For 11 point defects in crystals that contain niobium, the distance to the site's neighbours and change in volume per atom were calculated with PBE. The calculations were performed with VASP 6.6.1, and the results are collected in the table.

```json
[
  {"crystal": "Nb3Ga3N8", "crystal structure": "Pm", "defect": "Sn-doped, cell of 28 atoms", "mean distance to neighbours (Å)": 2.086, "change in volume (%)": 1.7},
  {"crystal": "Nb3W", "crystal structure": "Fm-3m", "defect": "In-doped, cell of 32 atoms", "mean distance to neighbours (Å)": 2.902, "change in volume (%)": 0.9},
  {"crystal": "HfNbC2", "crystal structure": "Pmmm", "defect": "Y-doped, +0.8% biaxial strain in the (100) plane, cell of 32 atoms", "mean distance to neighbours (Å)": 2.356, "change in volume (%)": 0.7},
  {"crystal": "TiNbN2", "crystal structure": "Pmm2", "defect": "Hf-doped, cell of 32 atoms", "mean distance to neighbours (Å)": 2.233, "change in volume (%)": 0.7},
  {"crystal": "TaNb3", "crystal structure": "Fm-3m", "defect": "Zr-doped, cell of 32 atoms", "mean distance to neighbours (Å)": 2.919, "change in volume (%)": 0.6},
  {"crystal": "NbAl10W", "crystal structure": "P312", "defect": "Ta-doped, cell of 48 atoms", "mean distance to neighbours (Å)": 2.832, "change in volume (%)": 0.0},
  {"crystal": "Ba2NbRuO6", "crystal structure": "P4/mmm", "defect": "8.33% N", "mean distance to neighbours (Å)": 1.978, "change in volume (%)": 0.0},
  {"crystal": "Nb3Sn", "crystal structure": "Pm-3n", "defect": "12.5% Sb", "mean distance to neighbours (Å)": 2.958, "change in volume (%)": -0.2},
  {"crystal": "Nb", "crystal structure": "bcc", "defect": "3.12% V", "mean distance to neighbours (Å)": 2.818, "change in volume (%)": -0.8},
  {"crystal": "HfNbO4", "crystal structure": "P-4m2", "defect": "V-doped, cell of 24 atoms", "mean distance to neighbours (Å)": 1.856, "change in volume (%)": -1.9},
  {"crystal": "KNbO3", "crystal structure": "R3m", "defect": "14.3% Sr", "mean distance to neighbours (Å)": 2.803, "change in volume (%)": -2.3}
]
```

With 1.7 %, Sn-doped Nb3Ga3N8 has the largest change in volume per atom of all crystals in the table, whereas the change in volume per atom of KNbO3 with 14.3% Sr is smallest, at -2.3 %. The change in volume per atom does not follow the distance to the site's neighbours in any clear way for these crystals. Averaged over the 3 crystals that contain oxygen, the change in volume per atom is -1.4 %. For the other crystals, the average is 0.4 %.